# Films that contain magnesium and their calculated band gap and electron affinity

For 6 films that contain magnesium, the band gap and electron affinity were calculated with optB86b-vdW using VASP, and the results are collected in the table below. The crystal structures used in these calculations had previously been relaxed with PBEsol.

<table>
<tr><th>crystal</th><th>crystal structure</th><th>film</th><th>band gap (eV)</th><th>electron affinity (eV)</th></tr>
<tr><td>MgO(001)</td><td>–</td><td>10 Å, Mg at the surface</td><td>3.5</td><td>1.95</td></tr>
<tr><td>MgZnO2(11-20)</td><td>P3m1</td><td>8.2 Å</td><td>2.2</td><td>3.74</td></tr>
<tr><td>MgCd2S3(11-20)</td><td>P3m1</td><td>8.2 Å</td><td>2.1</td><td>4.18</td></tr>
<tr><td>Mg2SeS(010)</td><td>Pmmn</td><td>16.0 Å</td><td>2.0</td><td>3.13</td></tr>
<tr><td>Mg3Ge2O5(001)</td><td>–</td><td>10 Å, Ge at the surface</td><td>1.8</td><td>3.37</td></tr>
<tr><td>Mg2SnS3(010)</td><td>Immm</td><td>11.0 Å</td><td>1.8</td><td>2.82</td></tr>
</table>

The largest electron affinity in the table belongs to MgCd2S3(11-20), at 4.18 eV, while the smallest is that of MgO(001), at 1.95 eV. Within this table, the electron affinity and the band gap show no clear relation to each other.